# On the Fermi velocity and density of states near the Fermi level of crystals that contain oxygen

The following table holds calculated Fermi velocity and density of states near the Fermi level for 13 crystals that contain oxygen. The calculations used PBEsol and were run in VASP 6.6.1.

```
crystal    structure  mean Fermi velocity (×10⁵ m/s)  DOS within 0.2 eV of the Fermi level (states/eV per atom)
PdGeO2          R-3m                            2.49                                                      0.624
HfTiNO           R3m                            5.50                                                      0.417
AlCuO2           R3m                            1.17                                                      0.364
MnO        rock salt                            4.39                                                      0.524
MnPdO2          R-3m                            2.58                                                      0.525
AgAuO2          R-3m                            3.25                                                      0.446
CuAuO2          R-3m                            3.42                                                      0.464
CoHgSeO         P3m1                            3.81                                                      0.783
FeO      zinc blende                            1.64                                                      0.928
InCuO2          P3m1                            1.97                                                      0.428
Sn2O       CdI2 type                            9.19                                                      0.430
CsGaSeO         Pmm2                            3.42                                                      0.223
InCuSO           R3m                            3.50                                                      0.250
```

The density of states near the Fermi level ranges from 0.223 states/eV per atom for CsGaSeO to 0.928 states/eV per atom for FeO. Knowing the density of states near the Fermi level of a crystal here says little about its Fermi velocity. For InCuO2 and Sn2O, the density of states near the Fermi level is almost the same (0.428 states/eV per atom and 0.430 states/eV per atom), while the Fermi velocity is 1.97 ×10⁵ m/s for the first and 9.19 ×10⁵ m/s for the second.